# Results for crystals of space group Pm: minimum direct gaps

Calculated with PBE in GPAW, the minimum direct gaps of 9 crystals of space group Pm are collected in the table below. Structures come from a prior relaxation with r2SCAN. Of the quantities shown, the mean atomic mass is the one set by the formula alone.

```
crystal     minimum direct gap (eV)  mean atomic mass (u)
MgHg3S4                       0.368                    94
Bi5Sb3Te12                    0.701                   147
Bi5Sb3Se12                    0.915                   118
Bi5Sb3S12                     1.356                    90
TaNbV2O10                     1.371                    38
TaVO5                         1.442                    45
TaNbSb2O10                    2.218                    48
AlGa2BN4                      2.610                    29
LaLuSc2O6                     3.349                    50
```

- The minimum direct gap ranges from 0.368 eV for MgHg3S4 to 3.349 eV for LaLuSc2O6.
- Where the minimum direct gap is larger, the mean atomic mass is usually lower.
- LaLuSc2O6 and TaNbV2O10 run against this tendency: LaLuSc2O6 has the larger minimum direct gap (3.349 eV against 1.371 eV), yet its mean atomic mass is higher, 50 u against 38 u.
- For the rest of the table the mean minimum direct gap is 1.190 eV, compared with 2.095 eV for the 4 crystals that contain oxygen.
- The minimum direct gap decreases step by step along Bi5Sb3S12 1.356 eV, Bi5Sb3Se12 0.915 eV, Bi5Sb3Te12 0.701 eV, where only one element changes down a group.
- The minimum direct gap barely differs between Bi5Sb3S12 (1.356 eV) and TaNbV2O10 (1.371 eV), while the mean atomic mass does: 90 u against 38 u.